**Table of ionisation energy, minimum direct gap and electron affinity: films with (001) faces**

The table below lists the ionisation energy, minimum direct gap and electron affinity of 9 films with (001) faces. I calculated all values with PBE in CP2K. All structures were first relaxed with PBEsol, and I used them as they were.

| crystal | crystal structure | film | ionisation energy (eV) | minimum direct gap (eV) | electron affinity (eV) |
|---|---|---|---|---|---|
| CsBSe3(001) | P2_1/c | 8.9 Å | 4.505 | 1.7 | 2.8 |
| Ca2VN3(001) | C2/c | 11.5 Å | 4.507 | 1.6 | 2.9 |
| ZnP2(001) | P4_32_12 | 9.2 Å | 4.999 | 1.7 | 3.6 |
| HfTiO4(001) | P2/c | 7.6 Å | 5.982 | 2.3 | 3.6 |
| ZnO(001) | rock salt | 17.1 Å | 5.094 | 2.2 | 4.3 |
| TaNO(001) | C2/m | 19.2 Å | 6.088 | 1.9 | 4.3 |
| ZrS2(001) | P2_1/c | 9.3 Å | 5.438 | 1.2 | 4.4 |
| YGaO3(001) | C2/m | 18.1 Å | 6.684 | 1.7 | 5.0 |
| GaInO3(001) | C2/m | 11.8 Å | 6.577 | 0.6 | 6.0 |

In most cases, the crystal with the higher ionisation energy also has the larger electron affinity. The tendency does not hold for HfTiO4(001) and ZnO(001): although the ionisation energy of HfTiO4(001) (5.982 eV) is higher than that of ZnO(001) (5.094 eV), the electron affinity of HfTiO4(001) (3.6 eV) is smaller than that of ZnO(001) (4.3 eV). I find the highest ionisation energy for YGaO3(001) (6.684 eV) and the lowest for CsBSe3(001) (4.505 eV).